The volume per atom and formation energy of crystals of space group P-6m2

This table gives the volume per atom and formation energy for 11 crystals of space group P-6m2. The values come from calculations with PBE+D3(BJ), done in VASP. These calculations do not show whether all of these crystals can be made. Some exist only on paper.

| crystal | volume per atom (Å³) | formation energy (eV/atom) |
|---|---|---|
| GaAgTeSe | 25.8 | -0.0374 |
| NbSe2 | 20.7 | -0.8571 |
| Hf3ReS8 | 20.3 | -1.1838 |
| VMoTe2S2 | 19.7 | -0.5829 |
| Ti2NbMoS8 | 18.1 | -1.1614 |
| ReMoSeS3 | 17.5 | -0.6295 |
| VPBr | 17.4 | -0.2965 |
| InB2P3 | 16.0 | 0.2460 |
| Ga3AlN4 | 15.3 | -0.3189 |
| Al4B4As3PN4 | 14.7 | -0.2494 |
| RuWO4 | 11.6 | -1.1250 |

The volume per atom is largest for GaAgTeSe, with 25.8 Å³. It is smallest for RuWO4, with 11.6 Å³. No clear link between the volume per atom and the formation energy can be seen here.